For each of 8 point defects in crystals that contain arsenic, the table gives the substitution energy and change in volume per atom as calculated with PBEsol in VASP.

```json
[
  {"crystal": "AlIn3As3P", "crystal structure": "P3m1", "defect": "Sn-doped, cell of 32 atoms", "substitution energy (eV)": 0.86, "change in volume (%)": 0.641},
  {"crystal": "Al2AsP", "crystal structure": "P3m1", "defect": "In-doped, cell of 36 atoms", "substitution energy (eV)": 0.74, "change in volume (%)": 1.123},
  {"crystal": "Cu3AsSe4", "crystal structure": "I-42m", "defect": "Ge-doped, cell of 32 atoms", "substitution energy (eV)": -0.93, "change in volume (%)": -0.502},
  {"crystal": "In3SbAsP", "crystal structure": "Pm", "defect": "Si-doped, cell of 24 atoms", "substitution energy (eV)": 1.19, "change in volume (%)": -0.570},
  {"crystal": "Al4SbAs2P", "crystal structure": "R3m", "defect": "Ge-doped, cell of 32 atoms", "substitution energy (eV)": 0.27, "change in volume (%)": -1.704},
  {"crystal": "Ga2InBAs4", "crystal structure": "Pm", "defect": "Sn-doped, cell of 32 atoms", "substitution energy (eV)": 0.85, "change in volume (%)": 1.879},
  {"crystal": "Sr2Sc2As2C", "crystal structure": "P-6m2", "defect": "P-doped, cell of 28 atoms", "substitution energy (eV)": -3.34, "change in volume (%)": 3.858},
  {"crystal": "Ru4AsP", "crystal structure": "P4mm", "defect": "Sn-doped, cell of 24 atoms", "substitution energy (eV)": 1.01, "change in volume (%)": 1.794}
]
```

Of the crystals listed, P-doped Sr2Sc2As2C has the largest change in volume per atom (3.858 %) and Ge-doped Al4SbAs2P the smallest change in volume per atom (-1.704 %). There is no evident connection here between substitution energy and change in volume per atom.

Only neutral defects are included, and their energies are stated relative to the pure elements as the source and sink of atoms.